We calculate the density of states near the Fermi level and work function of 16 films with (001) faces with PBEsol, using CP2K 2026.2, and collect the results below. The crystal structures come from an earlier relaxation with PBE.

```
crystal       crystal structure                     film  DOS within 0.2 eV of the Fermi level (states/eV per atom)  work function (eV)
NiCu3Ir(001)                  –  13 Å, Ir at the surface                                                        1.0               5.595
NiB(001)                   Cmcm                    4.5 Å                                                        0.3               5.365
VPt2(001)                     –  13 Å, Pt at the surface                                                        1.1               5.348
RhRu3(001)                 Cmcm                    8.6 Å                                                        1.2               5.306
CuAu4(001)                 C2/m                   17.5 Å                                                        0.3               5.218
NiSi(001)                 P2_13                   11.3 Å                                                        0.4               4.883
PdPtTe2(001)               C2/m                   20.3 Å                                                        0.5               4.706
YAs(001)              rock salt                   14.6 Å                                                        0.1               4.298
NiMo(001)                     –  11 Å, Mo at the surface                                                        1.6               4.275
TiSi(001)                  Pnma                    7.5 Å                                                        1.1               4.186
LuBi(001)                     –  12 Å, Bi at the surface                                                        0.2               4.171
Ta(001)                       –  10 Å, Ta at the surface                                                        0.9               3.892
Fe(001)                     bcc                    4.2 Å                                                        1.1               3.453
TiN(001)              rock salt                   10.6 Å                                                        0.4               3.122
Hf2TiN3(001)             I4/mmm                    6.7 Å                                                        0.4               2.425
HfN(001)              rock salt                   13.6 Å                                                        0.3               2.333
```

These results do not tie the density of states near the Fermi level to the work function in any consistent way. NiMo(001) has the highest density of states near the Fermi level in the table, at 1.6 states/eV per atom, and YAs(001) the lowest, at 0.1 states/eV per atom. TiSi(001) and LuBi(001) agree closely in work function at 4.186 eV and 4.171 eV, but their densities of states near the Fermi level of 1.1 states/eV per atom and 0.2 states/eV per atom are clearly apart.